Table of surface energy and net spin moment per atom for films with (001) faces

The table below lists the surface energy and net spin moment per atom of 14 films with (001) faces, all calculated with PBEsol in GPAW.

<table>
<tr><th>crystal</th><th>crystal structure</th><th>film</th><th>surface energy (J/m²)</th><th>net moment per atom (μB)</th></tr>
<tr><td>NiCu(001)</td><td>P4/nmm</td><td>21.1 Å</td><td>1.820</td><td>0.2</td></tr>
<tr><td>CrB(001)</td><td>Cmcm</td><td>8.7 Å</td><td>4.293</td><td>0.2</td></tr>
<tr><td>CoCu3(001)</td><td>C2/c</td><td>5.3 Å</td><td>2.103</td><td>0.4</td></tr>
<tr><td>Ni4Pd(001)</td><td>C2/m</td><td>15.9 Å</td><td>2.803</td><td>0.6</td></tr>
<tr><td>CrFeSi2(001)</td><td>P2_1</td><td>4.5 Å</td><td>2.442</td><td>0.6</td></tr>
<tr><td>CoCu(001)</td><td>Pmmn</td><td>5.0 Å</td><td>2.094</td><td>0.8</td></tr>
<tr><td>CoPt(001)</td><td>P2/m</td><td>19.4 Å</td><td>2.097</td><td>1.1</td></tr>
<tr><td>MnAs(001)</td><td>Pnma</td><td>6.0 Å</td><td>1.595</td><td>1.2</td></tr>
<tr><td>MnGa(001)</td><td>P2_13</td><td>4.7 Å</td><td>1.416</td><td>1.2</td></tr>
<tr><td>Fe2As(001)</td><td>P4/nmm</td><td>5.8 Å</td><td>0.997</td><td>1.3</td></tr>
<tr><td>Fe2C(001)</td><td>Pnnm</td><td>4.2 Å</td><td>2.982</td><td>1.3</td></tr>
<tr><td>CoO(001)</td><td>rock salt</td><td>10.4 Å</td><td>0.626</td><td>1.5</td></tr>
<tr><td>Co(001)</td><td>fcc</td><td>12.2 Å</td><td>2.958</td><td>1.7</td></tr>
<tr><td>Fe(001)</td><td>bcc</td><td>5.6 Å</td><td>3.049</td><td>2.7</td></tr>
</table>

CrB(001) has the highest surface energy in the table, at 4.293 J/m², and CoO(001) the lowest, at 0.626 J/m². In this set, the net spin moment per atom does not follow the surface energy in any obvious way.